### Computed density of states near the Fermi level and substitution energy for zinc-doped crystals

For 12 zinc-doped crystals, the density of states near the Fermi level and substitution energy were computed with PBEsol using the unnamed plane-wave code, and the results are given in the table.

| crystal | crystal structure | defect | DOS within 0.4 eV of the Fermi level (states/eV per atom) | substitution energy (eV) |
|---|---|---|---|---|
| AlPt2 | Pnma | Zn-doped, cell of 24 atoms | 0.375 | 1.344 |
| Al2Pt | antifluorite | Zn-doped, cell of 24 atoms | 0.370 | 2.427 |
| FeIr4 | I4/m | Zn-doped, cell of 30 atoms | 0.927 | 0.133 |
| VAlFe2 | Heusler | Zn-doped, cell of 32 atoms | 0.376 | 1.402 |
| Nb | bcc | Zn-doped, cell of 32 atoms | 1.304 | 0.050 |
| Ac4LiHgGe2 | R-3m | Zn-doped, cell of 32 atoms | 0.829 | 0.476 |
| InHg | R-3m | Zn-doped, +2.4% biaxial strain in the (0001) plane, cell of 32 atoms | 0.419 | 0.394 |
| AlAs | NiAs type | Zn-doped, cell of 36 atoms | 0.260 | 0.816 |
| Ti3AlC | Pm-3m | Zn-doped, cell of 40 atoms | 0.633 | 0.436 |
| Sc3InN | Pm-3m | Zn-doped, cell of 35 atoms | 0.433 | 0.742 |
| Zr3AlIn2 | P4/mmm | Zn-doped, cell of 24 atoms | 0.696 | 0.423 |
| MnAl2Si | P6_3/mmc | Zn-doped, cell of 32 atoms | 0.491 | 0.479 |

The highest density of states near the Fermi level belongs to Zn-doped Nb (1.304 states/eV per atom), the lowest to Zn-doped AlAs (0.260 states/eV per atom). Across the table, the substitution energy is usually lower where the density of states near the Fermi level is higher. Compared with Zn-doped InHg, Zn-doped Ac4LiHgGe2 has a higher density of states near the Fermi level (0.829 states/eV per atom versus 0.419 states/eV per atom) but a higher substitution energy (0.476 eV versus 0.394 eV), contrary to the general pattern. In the case of Zn-doped VAlFe2 and Zn-doped AlAs, too, the expected relation does not hold. The density of states near the Fermi level of Zn-doped VAlFe2 is higher (0.376 states/eV per atom versus 0.260 states/eV per atom for Zn-doped AlAs), but the substitution energy of Zn-doped VAlFe2 is higher (1.402 eV versus 0.816 eV). Taken as a group, the 7 crystals that contain aluminium average 0.457 states/eV per atom in density of states near the Fermi level. The others average 0.782 states/eV per atom. Zn-doped Al2Pt and Zn-doped VAlFe2 have nearly the same density of states near the Fermi level (0.370 states/eV per atom and 0.376 states/eV per atom), but their substitution energy differs clearly: 2.427 eV against 1.402 eV. All defects considered are neutral. Their energies are given for atoms exchanged with the pure elements.